Results for crystals of space group Pmmm that contain boron: lattice parameter a, density and maximum atomic spin moment

Runs in VASP with PBEsol gave the lattice parameter a, density and maximum atomic spin moment of the 7 crystals of space group Pmmm that contain boron listed in the table.

| crystal | a (Å) | density (g/cm³) | max. spin moment of an atom (μB) |
|---|---|---|---|
| Zr2MnMoB8 | 3.0930 | 6.372 | 2.724 |
| MnMoB4 | 3.0268 | 6.627 | 2.158 |
| NbMnB4 | 3.0474 | 6.319 | 1.981 |
| TaMnB4 | 3.0439 | 9.233 | 1.974 |
| MnCrB4 | 2.8770 | 5.652 | 1.857 |
| VMnB4 | 2.9515 | 5.482 | 1.700 |
| Cr3TlB4 | 2.9134 | 8.656 | 0.353 |

Crystals with a larger maximum atomic spin moment mostly had a larger lattice parameter a as well. MnMoB4 and NbMnB4 were one exception. Although MnMoB4 had the larger maximum atomic spin moment (2.158 μB, against 1.981 μB for NbMnB4), its lattice parameter a of 3.0268 Å was smaller than the 3.0474 Å of NbMnB4. The lattice parameter a did not follow a single direction down the group: VMnB4 2.9515 Å, NbMnB4 3.0474 Å, TaMnB4 3.0439 Å. The largest lattice parameter a in the table was found for Zr2MnMoB8, at 3.0930 Å. The smallest lattice parameter a was that of MnCrB4, at 2.8770 Å.